**Crystals with the cubic perovskite structure and their minimum direct gap and effective electron mass**

The table lists the minimum direct gap and effective electron mass of 7 crystals with the cubic perovskite structure. All values were calculated with LDA in FLEUR. All structures had been relaxed with PBEsol first. That is a different method from the one used here.

| crystal | minimum direct gap (eV) | electron mass (mₑ) |
|---|---|---|
| SrTiO3 | 2.13 | 0.53 |
| BaSnO3 | 1.15 | 0.15 |
| CaTiO3 | 2.27 | 0.53 |
| LiPbBr3 | 1.36 | 0.55 |
| KPbF3 | 2.76 | 0.80 |
| SrZrO3 | 3.53 | 0.48 |
| SrHfO3 | 3.82 | 0.46 |

The largest value of the effective electron mass is 0.80 mₑ, for KPbF3. The smallest is 0.15 mₑ, for BaSnO3. In this table, the effective electron mass does not follow the minimum direct gap in any clear way. Consider SrTiO3 0.53 mₑ, SrZrO3 0.48 mₑ, SrHfO3 0.46 mₑ. One element goes down a group from each crystal to the next. The effective electron mass falls every time.